For this table we took 18 crystals that contain phosphorus and ran RPBE calculations in GPAW to get their densities of states near the Fermi level. All the crystal structures had been relaxed beforehand with PBEsol, and those were the structures the calculations used. Mean atomic mass was taken straight from the formula rather than from the calculations.

| crystal | structure | DOS within 0.2 eV of the Fermi level (states/eV per atom) | mean atomic mass (u) |
|---|---|---|---|
| CrGaP | P-62m | 0.722 | 50.90 |
| LaFe2P2 | I4/mmm | 0.699 | 62.51 |
| WP | I4_1md | 0.528 | 107.41 |
| GaInP2 | R-3m | 0.525 | 61.62 |
| LaRu2P2 | I4/mmm | 0.493 | 80.60 |
| GaAlP2 | Pmmn | 0.440 | 39.66 |
| ZnSn5BiAsP2 | Amm2 | 0.431 | 100.48 |
| Au3P | P-3m1 | 0.305 | 155.47 |
| Sb2PClO | P4/nmm | 0.181 | 65.19 |
| Sc2AlP3 | P-6m2 | 0.179 | 34.97 |
| TaP | WC type | 0.145 | 105.96 |
| Zn6AsP3 | R-3m | 0.130 | 56.01 |
| GaInSbP | R3m | 0.128 | 84.32 |
| Hg2PBr | R3m | 0.119 | 128.01 |
| In2PN | P3m1 | 0.116 | 68.66 |
| InBAsP | P3m1 | 0.050 | 57.88 |
| In2SbP | P3m1 | 0.045 | 95.59 |
| Li3Ag3AsP | P3m1 | 0.041 | 56.29 |

CrGaP stood out with the highest density of states near the Fermi level of the set, 0.722 states/eV per atom, and Li3Ag3AsP with the lowest density of states near the Fermi level, 0.041 states/eV per atom. Knowing the mean atomic mass of a crystal in this set told us little about its density of states near the Fermi level. With almost equal mean atomic masses (107.41 u for WP, 105.96 u for TaP), the two still differed clearly in density of states near the Fermi level, 0.528 states/eV per atom against 0.145 states/eV per atom. Among the 3 crystals that contain antimony, the average density of states near the Fermi level was 0.118 states/eV per atom, against 0.328 states/eV per atom among all the others.